**Comparison of Debye temperature, shear modulus, band gap and volume per atom across crystals that contain arsenic**

Listed below are the Debye temperature, shear modulus, band gap and volume per atom of 10 crystals that contain arsenic. None of the values is taken from experiment: each was calculated with PBEsol, with VASP 6.6.1 used for the runs.

```
crystal            elastic Debye temperature (K)  shear modulus (GPa)  band gap (eV)  volume per atom (Å³)
MgHfAs2 (I-42d)                            157.6                10.62            1.1                27.069
Ga3In2As5 (Cm)                             286.7                34.73            0.0                24.802
Al2SbAs (P-6m2)                            286.9                28.01            0.0                20.529
GaIn2AsN2 (Imm2)                           346.9                46.62            0.0                17.398
Ca3Ag3AsP2 (P-6)                           353.6                45.49            0.0                19.638
Al8SbAs7 (Pmm2)                            364.4                37.69            0.9                23.669
ZrAs (rock salt)                           380.4                67.11            0.0                19.776
WSiAs (P4/nmm)                             382.8                84.85            0.0                15.229
Al5SbAs2P2 (Imm2)                          393.7                38.55            0.8                23.045
Ca3AsN (Pm-3m)                             486.3                55.55            0.6                20.905
```

The Debye temperature ranges from 157.6 K for MgHfAs2 to 486.3 K for Ca3AsN. If the crystals are compared pairwise, the one with the higher shear modulus mostly also has the higher Debye temperature. Exceptions do occur. For GaIn2AsN2, a shear modulus of 46.62 GPa is found together with a Debye temperature of 346.9 K, and for Al8SbAs7, a shear modulus of 37.69 GPa together with a Debye temperature of 364.4 K. Thus GaIn2AsN2 has the higher shear modulus, but its Debye temperature is lower. The same is observed for ZrAs relative to Al5SbAs2P2: with 67.11 GPa against 38.55 GPa, the shear modulus of ZrAs is higher, and yet its Debye temperature is lower, at 380.4 K compared with 393.7 K.